The following values of the maximum atomic spin moments refer to 9 crystals of space group R32 that contain oxygen and were obtained from PBEsol calculations performed with GPAW. Relaxation of the crystal structures had been carried out beforehand with PBE. The mean atomic mass is included for reference. It is derived from the composition, not calculated.

\begin{tabular}{lrr}
\hline
crystal & mean atomic mass (u) & max. spin moment of an atom (μB) \\
\hline
GaFeO3 & 34.71 & 4.0 \\
LiFeC2O6 & 18.28 & 4.0 \\
SrZrFe2O6 & 38.65 & 3.7 \\
Fe4S3O3 & 36.76 & 3.2 \\
LiCrC2O6 & 17.90 & 2.7 \\
Fe3Au3O8 & 63.32 & 2.4 \\
CaRu2SnO6 & 45.69 & 0.6 \\
CaHfRu2O6 & 51.67 & 0.5 \\
KCuBi2O6 & 61.66 & 0.0 \\
\hline
\end{tabular}

Separating the 5 crystals that contain iron from the others gives mean maximum atomic spin moment values of 3.5 μB and 1.0 μB respectively. For most pairs of crystals in the table, the one with the higher mean atomic mass has the smaller maximum atomic spin moment. GaFeO3 and LiCrC2O6 illustrate that the relation is not strict: GaFeO3 has the higher mean atomic mass of the two (34.71 u against 17.90 u), yet the larger maximum atomic spin moment (4.0 μB against 2.7 μB). These results do not indicate whether every crystal listed can be prepared. Some of them have not been made and exist only in calculations.